This table contains calculated ionisation energy and band gap for 6 films with (110) faces. Method: optB88-vdW. Code: SIESTA. The atomic positions and cell shapes come from an earlier relaxation with r2SCAN.

| crystal | crystal structure | film | ionisation energy (eV) | band gap (eV) |
|---|---|---|---|---|
| Rb2SiF6(110) | Fm-3m | 6.1 Å | 8.06 | 7.01 |
| ZnSnSb2(110) | I-42d | 4.4 Å | 4.85 | 0.56 |
| Ba2MgSO6(110) | Fm-3m | 8.2 Å | 4.77 | 1.14 |
| SiGe(110) | zinc blende | 9.8 Å, H-capped | 4.65 | 1.22 |
| InSb(110) | zinc blende | 6.9 Å | 4.61 | 0.30 |
| Al4CO4(110) | Cmc2_1 | 9.6 Å | 4.32 | 0.17 |

The table shows a broad positive relation between band gap and ionisation energy: a larger band gap usually accompanies a higher ionisation energy. Counter to this, SiGe(110) combines a larger band gap than ZnSnSb2(110) (1.22 eV against 0.56 eV) with a lower ionisation energy (4.65 eV against 4.85 eV). The band gap is largest for Rb2SiF6(110) and smallest for Al4CO4(110), at 7.01 eV and 0.17 eV respectively.